We calculated the Grüneisen parameter, Poisson's ratio and Young's modulus of 18 crystals that contain sulfur at the PET-OMAD-S level with UPET. The values are listed in the table below.

\begin{tabular}{lrrrr}
\hline
crystal & structure & Grüneisen parameter at 300 K & Poisson's ratio & Young's modulus (GPa) \\
\hline
CdSO4 & I-4 & -0.3 & 0.32 & 17.81 \\
ReTeS & F-43m & -0.1 & 0.30 & 102.10 \\
Cd4Se3S & Cm & 0.4 & 0.37 & 40.48 \\
CdS & zinc blende & 0.4 & 0.37 & 45.37 \\
MgCd2TeS2 & P3m1 & 0.5 & 0.36 & 40.37 \\
MgZn2S3 & P3m1 & 0.6 & 0.33 & 68.92 \\
AlGaHgS4 & I-4 & 0.7 & 0.25 & 58.55 \\
Zn4TeS3 & P-43m & 0.7 & 0.31 & 76.14 \\
ZnBeS2 & P3m1 & 0.7 & 0.27 & 116.20 \\
GaCuS2 & I-42d & 0.9 & 0.32 & 90.06 \\
ZrSO & P2\_13 & 1.0 & 0.33 & 137.85 \\
Na3LuY2S6 & C2/m & 1.3 & 0.25 & 66.96 \\
K2Li2SeS & Imma & 1.3 & 0.24 & 40.64 \\
Li8Se3S & Pm-3m & 1.4 & 0.20 & 61.98 \\
K7NaS4 & P-43m & 1.5 & 0.30 & 25.32 \\
FeS2 & Pa-3 & 1.6 & 0.20 & 307.61 \\
BaCuSF & P4/nmm & 1.7 & 0.29 & 79.91 \\
Sc4SN3 & Pm-3m & 2.8 & 0.18 & 318.56 \\
\hline
\end{tabular}

The Grüneisen parameter and the Poisson's ratio are inversely correlated in this set: a larger Grüneisen parameter is mostly accompanied by a lower Poisson's ratio. A comparison of ZrSO and ReTeS runs against this tendency. ZrSO has the larger Grüneisen parameter of the two (1.0 against -0.1), while its Poisson's ratio (0.33) is higher than that of ReTeS (0.30). Of the crystals listed, 4 contain cadmium. Their Poisson's ratio averages 0.35, whereas the remaining crystals average 0.27.